Below: elastic constant C11 and density for 12 crystals that contain gold, as calculated with PET-MAD-S 1.6 in UPET 0.3.1.

<table>
<tr><th>crystal</th><th>C11 (GPa)</th><th>density (g/cm³)</th></tr>
<tr><td>Li4AuF5 (R-3m)</td><td>92</td><td>5.72</td></tr>
<tr><td>Cs2AuF4 (I4/mmm)</td><td>34</td><td>5.84</td></tr>
<tr><td>Sc2AuSn (F-43m)</td><td>41</td><td>8.05</td></tr>
<tr><td>Li2AuSn (F-43m)</td><td>78</td><td>8.05</td></tr>
<tr><td>MgAuAs (P6_3mc)</td><td>111</td><td>8.45</td></tr>
<tr><td>ScAuGe (half-Heusler)</td><td>130</td><td>8.58</td></tr>
<tr><td>LiCdAuSn (F-43m)</td><td>67</td><td>9.50</td></tr>
<tr><td>AuPd2SnSb (P3m1)</td><td>140</td><td>10.85</td></tr>
<tr><td>Lu6InAu (Pm-3)</td><td>132</td><td>11.42</td></tr>
<tr><td>InCu2Au (F-43m)</td><td>103</td><td>11.70</td></tr>
<tr><td>InAu3Pd4 (P-3m1)</td><td>96</td><td>12.11</td></tr>
<tr><td>Au3PtIr2 (P4mm)</td><td>293</td><td>20.13</td></tr>
</table>

In most cases, a crystal with a higher elastic constant C11 also showed a higher density. Against this tendency, the density of ScAuGe (8.58 g/cm³) was lower than that of InAu3Pd4 (12.11 g/cm³), even though ScAuGe had the higher elastic constant C11 (130 GPa against 96 GPa). Au3PtIr2 came out with the highest elastic constant C11 (293 GPa), while Cs2AuF4 had the lowest elastic constant C11 (34 GPa).